The table below lists the band gap and effective hole mass of 11 crystals of three elements, all calculated with r2SCAN in VASP.

| crystal | structure | band gap (eV) | hole mass (mₑ) |
|---|---|---|---|
| CsRbO2 | Imm2 | 2.16 | 2.0 |
| SiGe3O8 | Cmmm | 3.11 | 1.3 |
| Rb2SnAs2 | Ibam | 1.18 | 1.2 |
| NaLiSe2 | P3m1 | 0.68 | 1.1 |
| CsSrH3 | cubic perovskite | 3.25 | 0.9 |
| SrSnS3 | P6_3mc | 0.55 | 0.7 |
| MgZn7O8 | Cm | 1.53 | 0.7 |
| Mg4CdS5 | R3m | 2.84 | 0.7 |
| Ca3AsCl3 | Pm-3m | 2.19 | 0.4 |
| Cd7HgSe8 | P3m1 | 0.63 | 0.3 |
| CsPbI3 | P4/mbm | 1.83 | 0.2 |

- The largest effective hole mass in the table belongs to CsRbO2 (2.0 mₑ), and the smallest to CsPbI3 (0.2 mₑ).
- In this table the effective hole mass and the band gap show no clear relation to each other.
- Averaged over the 3 crystals that contain oxygen, the effective hole mass is 1.3 mₑ, compared with 0.7 mₑ for the rest.